### Calculated birefringence, elastic constant C44 and electronic permittivity for crystals of two elements

In this exercise we look at 8 crystals of two elements. For each one, the birefringence, elastic constant C44 and electronic permittivity were calculated with PBE+D3(BJ), using VASP.

\begin{tabular}{lrrr}
\hline
crystal & birefringence, extraordinary less ordinary index & C44 (GPa) & electronic relative permittivity \\
\hline
CsBr (CsCl type) & 0.00 & 7.47 & 3.038 \\
CsCl (CsCl type) & 0.00 & 7.87 & 2.830 \\
GaN (zinc blende) & 0.00 & 148.91 & 6.062 \\
ZnCl2 (P4\_2/nmc) & -0.08 & 8.76 & 3.150 \\
MgI2 (CdI2 type) & -0.12 & 5.81 & 4.362 \\
ScI3 (P-31m) & -0.23 & 5.28 & 5.597 \\
PI3 (R-3) & -0.32 & 6.77 & 7.213 \\
BiI3 (P-31m) & -0.34 & 4.41 & 6.823 \\
\hline
\end{tabular}

There is a clear tendency here: where the elastic constant C44 is higher, the birefringence is usually higher too. Compare ZnCl2 and CsBr. ZnCl2 has the higher elastic constant C44, 8.76 GPa against 7.47 GPa. But its birefringence, -0.08, is lower than the 0.00 of CsBr.